### Point defects in crystals that contain tungsten and their calculated substitution energy and distance to the site's neighbours

All substitution energy and distance to the site's neighbours values for the 15 point defects in crystals that contain tungsten below were calculated in UPET at the PET-OMat-S level.

| crystal | crystal structure | defect | substitution energy (eV) | mean distance to neighbours (Å) |
|---|---|---|---|---|
| W4Si5Ge3 | Amm2 | Al-doped, cell of 24 atoms | −0.567 | 2.6933 |
| WN | WC type | Mo-doped, cell of 36 atoms | −0.457 | 2.2289 |
| Cr2WP3 | P-6m2 | Nb-doped, cell of 24 atoms | −0.437 | 2.4449 |
| TiTa2WSi4 | Pmm2 | Sc-doped, cell of 32 atoms | −0.165 | 2.8500 |
| ZrWN2 | P-6m2 | Hf-doped, cell of 32 atoms | −0.162 | 2.1290 |
| WMoTe4 | – | Cr-doped, sheet, cell of 36 atoms | −0.074 | 2.6520 |
| Al5CuW2 | Cmmm | Ni-doped, +1.6% biaxial strain in the (110) plane, cell of 32 atoms | −0.016 | 2.7208 |
| ThWB4 | Cmmm | La-doped, cell of 24 atoms | 0.478 | 2.9282 |
| NbWSi2C4 | P3m1 | B-doped, cell of 32 atoms | 0.708 | 2.0970 |
| NbWSi3Ge | Pm | Ga-doped, cell of 24 atoms | 0.750 | 2.7296 |
| TaW5Mo2 | Pm | Fe-doped, cell of 32 atoms | 1.012 | 2.7352 |
| WSiC2 | P3m1 | P-doped, −0.5% biaxial strain in the (0001) plane, cell of 32 atoms | 1.080 | 2.1739 |
| Al10WMo | P312 | Pb-doped, cell of 36 atoms | 2.648 | 2.9082 |
| Mg2WB6 | P6/mmm | Pb-doped, cell of 36 atoms | 3.733 | 2.6905 |
| Ta2WMo2C5 | P3m1 | Bi-doped, cell of 40 atoms | 7.680 | 2.4256 |

The distance to the site's neighbours and the substitution energy show no clear relation to each other in this table. Among the entries, La-doped ThWB4 has the largest distance to the site's neighbours at 2.9282 Å, while B-doped NbWSi2C4 has the smallest, at 2.0970 Å. All defects considered here are neutral, with energies given for atoms exchanged with the pure elements.